Computed distance to the site's neighbours and change in volume per atom of selected fluorine-doped crystals

The table lists the distance to the site's neighbours and change in volume per atom of 10 fluorine-doped crystals, calculated with CHGNet 0.3.0 in the chgnet package.

```
crystal   crystal structure                     defect  mean distance to neighbours (Å)  change in volume (%)
SrS               rock salt  F-doped, cell of 32 atoms                           2.9883                  -1.9
LiCrO2                 R-3m  F-doped, cell of 28 atoms                           2.1954                   1.2
MnP2O6                P-31m  F-doped, cell of 27 atoms                           1.9481                   2.0
TeO3                   R-3c  F-doped, cell of 32 atoms                           2.0923                   1.7
MgO               rock salt  F-doped, cell of 54 atoms                           2.2088                   1.1
Si2N2O               Cmc2_1  F-doped, cell of 30 atoms                           1.7619                   1.3
Ti4C3N                Pm-3m  F-doped, cell of 32 atoms                           2.3102                   1.5
Mg3Zn2O5               R-3m  F-doped, cell of 40 atoms                           2.2570                   1.5
ZrHfTiN3               Imm2  F-doped, cell of 30 atoms                           2.3558                   0.6
In2O3                  Pbcn  F-doped, cell of 40 atoms                           2.3750                   1.1
```

The change in volume per atom is largest for F-doped MnP2O6 (2.0 %) and smallest for F-doped SrS (-1.9 %). For most crystals in the table, a larger distance to the site's neighbours corresponds to a smaller change in volume per atom.

This does not hold for F-doped Ti4C3N and F-doped LiCrO2: F-doped Ti4C3N has the larger distance to the site's neighbours of the two, 2.3102 Å compared with 2.1954 Å, while its change in volume per atom of 1.5 % is larger than the 1.2 % of F-doped LiCrO2. Averaged over the 7 crystals that contain oxygen, the change in volume per atom is 1.4 %, compared with 0.1 % for the remaining crystals.